Here you will find 10 crystals that contain hafnium, each with its volume per atom and minimum direct gap. None of these values are measured. They come from WC calculations run in GPAW.

<table>
<tr><th>crystal</th><th>volume per atom (Å³)</th><th>minimum direct gap (eV)</th></tr>
<tr><td>HfSiO4 (Cmmm)</td><td>10.23</td><td>1.75</td></tr>
<tr><td>HfO2 (I4_1/amd)</td><td>14.01</td><td>4.57</td></tr>
<tr><td>HfSnO4 (Cmmm)</td><td>12.36</td><td>2.31</td></tr>
<tr><td>HfNiSn (half-Heusler)</td><td>18.43</td><td>1.10</td></tr>
<tr><td>BaSrHfTiO6 (F-43m)</td><td>13.18</td><td>2.47</td></tr>
<tr><td>HfSn3O8 (P-4m2)</td><td>11.27</td><td>1.47</td></tr>
<tr><td>HfSF2 (P4/mmm)</td><td>20.61</td><td>1.60</td></tr>
<tr><td>HfPbO3 (cubic perovskite)</td><td>14.03</td><td>2.35</td></tr>
<tr><td>HfO2 (P4_2/mnm)</td><td>12.54</td><td>3.83</td></tr>
<tr><td>HfO2 (fluorite)</td><td>10.72</td><td>3.69</td></tr>
</table>

HfO2 (I4_1/amd) has the largest minimum direct gap in the table, at 4.57 eV. The smallest minimum direct gap belongs to HfNiSn, at 1.10 eV. We see no clear connection between the volume per atom and the minimum direct gap of these crystals.